# Distance to the site's neighbours and change in volume per atom for point defects in crystals that contain aluminium

The table below gives the distance to the site's neighbours and change in volume per atom of 6 point defects in crystals that contain aluminium, which I calculated with OFR2 in VASP.

| crystal | crystal structure | defect | mean distance to neighbours (Å) | change in volume (%) |
|---|---|---|---|---|
| AlB2 | P6/mmm | Ge-doped, cell of 24 atoms | 2.47 | 3.0 |
| Al4In4Sb3As5 | Cm | 12.5% Si | 2.49 | -0.1 |
| AlBiO3 | R3c | Ga-doped, cell of 40 atoms | 1.98 | 1.1 |
| Al2Cu | I4/mcm | 25% Ir | 2.54 | 2.5 |
| AlNi | CsCl type | 25% Cr | 2.49 | 2.1 |
| Nb2Al3Cu | P6_3/mmc | 25% Pd | 2.51 | 0.9 |

For these crystals, distance to the site's neighbours and change in volume per atom appear unrelated. The distance to the site's neighbours ranges from 1.98 Å for Ga-doped AlBiO3 to 2.54 Å for Al2Cu with 25% Ir.